## Films that contain oxygen: minimum direct gap and electron affinity

Listed below are 9 films that contain oxygen. For each, the minimum direct gap and electron affinity were obtained by calculation with PBE in the unnamed code.

<table>
<tr><th>crystal</th><th>crystal structure</th><th>film</th><th>minimum direct gap (eV)</th><th>electron affinity (eV)</th></tr>
<tr><td>Ga2O3(11-20)</td><td>R-3</td><td>5.1 Å</td><td>2.204</td><td>5.050</td></tr>
<tr><td>KBrO3(11-20)</td><td>R3m</td><td>15.1 Å</td><td>4.172</td><td>2.254</td></tr>
<tr><td>Mg3Zn2O5(010)</td><td>Immm</td><td>6.4 Å</td><td>2.311</td><td>2.858</td></tr>
<tr><td>V2Tl4O7(10-10)</td><td>P-3m1</td><td>5.3 Å</td><td>2.653</td><td>3.196</td></tr>
<tr><td>La2O3(0001)</td><td>P-3m1</td><td>18.6 Å</td><td>3.978</td><td>1.577</td></tr>
<tr><td>SiGeN2O(010)</td><td>Cm</td><td>7.5 Å</td><td>1.577</td><td>4.918</td></tr>
<tr><td>ZrHfO4(100)</td><td>P2_1</td><td>5.1 Å</td><td>3.517</td><td>3.866</td></tr>
<tr><td>ScAl2InO6(001)</td><td>P2_1/c</td><td>5.1 Å</td><td>2.200</td><td>4.283</td></tr>
<tr><td>HfO2(100)</td><td>P4_2/nmc</td><td>10.8 Å</td><td>3.890</td><td>2.008</td></tr>
</table>

Crystals with a larger electron affinity tend to have a smaller minimum direct gap. Of ZrHfO4(100) and Mg3Zn2O5(010), it is ZrHfO4(100) that has the larger electron affinity (3.866 eV, against 2.858 eV for Mg3Zn2O5(010)). Its minimum direct gap, however, is larger: 3.517 eV against 2.311 eV. Of all crystals listed, KBrO3(11-20) has the largest minimum direct gap (4.172 eV) and SiGeN2O(010) the smallest (1.577 eV).